Distance to the site's neighbours and change in volume per atom of selenium-doped crystals

This table reports calculated distance to the site's neighbours and change in volume per atom for 8 selenium-doped crystals. The calculations used BEEF-vdW in VASP.

```
crystal	crystal structure	defect	mean distance to neighbours (Å)	change in volume (%)
Si3N4	P6_3/m	Se-doped, cell of 28 atoms	1.98	3.1
Ba3SiO5	I4/mcm	Se-doped, cell of 36 atoms	2.25	6.1
MgAl2O4	Cmcm	Se-doped, cell of 70 atoms	2.29	3.4
ZnO	wurtzite	Se-doped, cell of 36 atoms	2.29	2.5
MgO	rock salt	Se-doped, cell of 54 atoms	2.32	2.7
GaIn4SbP4	R3m	Se-doped, cell of 30 atoms	2.75	2.1
Hf3Te2	I4/mmm	Se-doped, cell of 25 atoms	2.79	-0.9
PdTe	NiAs type	Se-doped, cell of 32 atoms	2.80	-0.9
```

The data show a tendency for the distance to the site's neighbours to be smaller in crystals whose change in volume per atom is larger. The tendency does not hold for Se-doped Ba3SiO5 relative to Se-doped Si3N4: with 6.1 % against 3.1 %, Se-doped Ba3SiO5 has the larger change in volume per atom, but its distance to the site's neighbours of 2.25 Å is larger than that of Se-doped Si3N4, 1.98 Å. Averaged over the 4 crystals that contain oxygen, the change in volume per atom is 3.7 %. For the remaining crystals, the mean is 0.9 %.